Calculated minimum direct gap and electron affinity of films that contain sulfur

The following table holds the minimum direct gap and electron affinity of 9 films that contain sulfur. The values come from calculations in Quantum ESPRESSO with PBE.

```
crystal            crystal structure    film  minimum direct gap (eV)  electron affinity (eV)
MgZn4SeS4(11-20)                 R3m   7.8 Å                      2.6                     3.6
Mg2SO(110)                    P4/mmm   4.9 Å                      3.1                     2.7
GaCuSeS(010)                      Cc  11.7 Å                      1.0                     4.2
Zn2Hg2SeS3(11-20)               P3m1   8.2 Å                      1.3                     4.6
Pb5Se2S3(100)                   Imm2   6.4 Å                      0.8                     3.9
Li2SO4(100)                   P2_1/c   8.1 Å                      5.8                     1.3
SnPb2SeS2(010)                    Cm   6.4 Å                      0.9                     3.8
MgS(001)                   rock salt  13.1 Å                      3.1                     2.8
CdHgS2(100)                   Pmn2_1   6.3 Å                      1.6                     4.3
```

Zn2Hg2SeS3(11-20) shows the largest electron affinity in the table, 4.6 eV. The smallest electron affinity, 1.3 eV, belongs to Li2SO4(100). As a tendency, the crystals with the larger electron affinities have the smaller minimum direct gaps. Zn2Hg2SeS3(11-20) and Pb5Se2S3(100) depart from this tendency. The electron affinity of Zn2Hg2SeS3(11-20) is larger (4.6 eV against 3.9 eV), but its minimum direct gap is larger (1.3 eV against 0.8 eV). For the 5 crystals that contain selenium, the mean electron affinity is 4.0 eV. The remaining entries average 2.8 eV.